Results for crystals that contain chlorine: elastic constant C44, Poisson's ratio and density

Calculations with SevenNet-0 in SevenNet 0.13.0 give the elastic constant C44, Poisson's ratio and density listed below for 8 crystals that contain chlorine. The mean atomic masses are obtained from the formulas, not from the calculations.

| crystal | structure | mean atomic mass (u) | C44 (GPa) | Poisson's ratio | density (g/cm³) |
|---|---|---|---|---|---|
| Sc3C2Cl | P-3m1 | 32 | 51 | 0.2618 | 3.7 |
| CsGaCl3 | cubic perovskite | 62 | 14 | 0.2828 | 3.6 |
| HfNbCl6 | Fm-3m | 61 | 7 | 0.3089 | 3.3 |
| Pb2ClF3 | R3m | 84 | 10 | 0.3345 | 6.5 |
| Na2V3Cl8 | R-3m | 37 | 5 | 0.3498 | 2.6 |
| CaCl2 | fluorite | 37 | 3 | 0.3740 | 2.4 |
| Ca2PdCl2O2 | I4/mmm | 41 | 5 | 0.3854 | 3.9 |
| CuAgCl2 | P3m1 | 61 | 5 | 0.4218 | 4.4 |

Among these crystals, the elastic constant C44 of Sc3C2Cl is the highest, at 51 GPa. That of CaCl2 is the lowest, at 3 GPa. The Poisson's ratio broadly runs against the elastic constant C44: where the elastic constant C44 is higher, the Poisson's ratio is mostly lower. An exception is found in CuAgCl2 and CaCl2: although the elastic constant C44 of CuAgCl2 is higher (5 GPa against 3 GPa), its Poisson's ratio is higher than that of CaCl2 (0.4218 against 0.3740).